For 12 titanium vacancies, the maximum shift of a host atom and outward shift of the neighbours were calculated with MACE-MPA-0 in MACE 0.3.16, and the results are collected below.

| crystal | crystal structure | defect | max. shift of a host atom (Å) | mean outward shift of neighbours (Å) |
|---|---|---|---|---|
| Zr3Hf2TiN6 | P3m1 | Ti vacancy, cell of 47 atoms | 0.111 | 0.10 |
| Ti | hcp | Ti vacancy, cell of 35 atoms | 0.064 | −0.01 |
| TiSi | Pnma | Ti vacancy, cell of 31 atoms | 0.166 | −0.10 |
| Ti3NbCN3 | R3m | Ti vacancy (site 1 of 3), cell of 31 atoms | 0.088 | 0.07 |
| TiB2 | P6/mmm | Ti vacancy, cell of 23 atoms | 0.024 | −0.02 |
| Ti3Al4Co | P3m1 | Ti vacancy (site 2 of 3), cell of 31 atoms | 0.524 | −0.04 |
| Hf2Ti3C2N3 | R3m | Ti vacancy (site 3 of 3), cell of 39 atoms | 0.105 | 0.09 |
| Ti4MoN5 | C2/m | Ti vacancy (site 1 of 2), cell of 29 atoms | 0.138 | 0.06 |
| TiN | I4/mmm | Ti vacancy, −4.5% biaxial strain in the (001) plane, cell of 31 atoms | 0.072 | 0.00 |
| Ti8C5 | R-3m | Ti vacancy (4-fold site), cell of 25 atoms | 0.085 | 0.06 |
| TiTaAl4 | Imma | Ti vacancy, cell of 23 atoms | 0.079 | −0.02 |
| TiNbSi4 | F222 | Ti vacancy, cell of 35 atoms | 0.120 | −0.03 |

Among these crystals, the Ti vacancy in TiSi has the smallest outward shift of the neighbours, −0.10 Å, and the Ti vacancy in Zr3Hf2TiN6 the largest, 0.10 Å. Knowing the outward shift of the neighbours of one of these crystals tells us little about its maximum shift of a host atom. Averaged over the 5 crystals that contain nitrogen, the outward shift of the neighbours comes to 0.06 Å. For the remaining crystals the mean is −0.02 Å.